Results for sheets that contain germanium: minimum direct gap, energy above the bulk and ionisation energy

Here we have 13 sheets that contain germanium. Their minimum direct gap, energy above the bulk and ionisation energy were computed with rev-vdW-DF2, using Quantum ESPRESSO.

| crystal | form | minimum direct gap (eV) | energy above the bulk (J/m²) | ionisation energy (eV) |
|---|---|---|---|---|
| La2GeI2 | 2 layers | 0.4 | 0.218 | 5.00 |
| La2GeBr2 | 3 layers | 0.4 | 0.190 | 4.87 |
| GeC | 5 layers | 0.6 | 0.343 | 5.12 |
| Ge2Sb2S5 | single layer | 0.8 | 0.304 | 5.77 |
| GeH | 2 layers | 0.9 | 0.167 | 5.08 |
| Ge3SnSe4 | 2 layers | 1.1 | 0.435 | 4.85 |
| Ge2BrN | 2 layers | 1.2 | 0.269 | 5.58 |
| GeSnPCl | 2 layers | 1.3 | 0.294 | 5.77 |
| GeI2 | 4 layers | 2.1 | 0.217 | 6.00 |
| ZnGeCl6 | single layer | 2.4 | 0.198 | 7.84 |
| GeSn3O4 | single layer | 2.8 | 0.424 | 5.58 |
| GeSiO3 | 2 layers | 3.8 | 0.249 | 5.68 |
| TlGeF3 | single layer | 4.4 | 0.239 | 6.46 |

Looking at the ionisation energy, ZnGeCl6 sits at the top with 7.84 eV, while Ge3SnSe4 is at the bottom with 4.85 eV. On the whole, the ionisation energy follows the minimum direct gap: a crystal with a larger minimum direct gap usually has a higher ionisation energy. The tendency does not hold for Ge3SnSe4 compared with GeC. Although the minimum direct gap of Ge3SnSe4 is larger, at 1.1 eV against 0.6 eV, its ionisation energy of 4.85 eV is lower than the 5.12 eV of GeC.